The table below gives the Fermi velocity and minimum optical phonon frequency of 9 crystals that contain iridium, calculated with HSE06 in the unnamed code. Of the quantities tabulated, only the mean atomic mass is obtained from the formula rather than calculated.

```
crystal,structure,mean Fermi velocity (×10⁵ m/s),mean atomic mass (u),min. optical phonon at Γ (cm⁻¹)
Al2CuIr,Heusler,10.12,77.43,118
NbRhIr2,P4/mmm,7.77,145.06,143
NiIrSi2,Pmm2,7.04,76.77,132
Al2PtIr,Heusler,5.96,110.32,100
TiIr3,Cu3Au type,5.73,156.13,133
AlNiCuIr,Pmmm,5.55,85.36,88
Cu2Ir,CdI2 type,5.44,106.44,87
TiIr,Pmma,4.94,120.04,86
BaNiIr2,R3m,1.19,145.12,45
```

- Taken as a whole, the table suggests that a higher Fermi velocity usually accompanies a higher minimum optical phonon frequency.
- TiIr3 and Al2CuIr illustrate an exception: the minimum optical phonon frequency of TiIr3 (133 cm⁻¹) is higher than that of Al2CuIr (118 cm⁻¹), but the Fermi velocity of TiIr3 (5.73 ×10⁵ m/s) is lower than that of Al2CuIr (10.12 ×10⁵ m/s).
- The Fermi velocity ranges from 1.19 ×10⁵ m/s for BaNiIr2 up to 10.12 ×10⁵ m/s for Al2CuIr.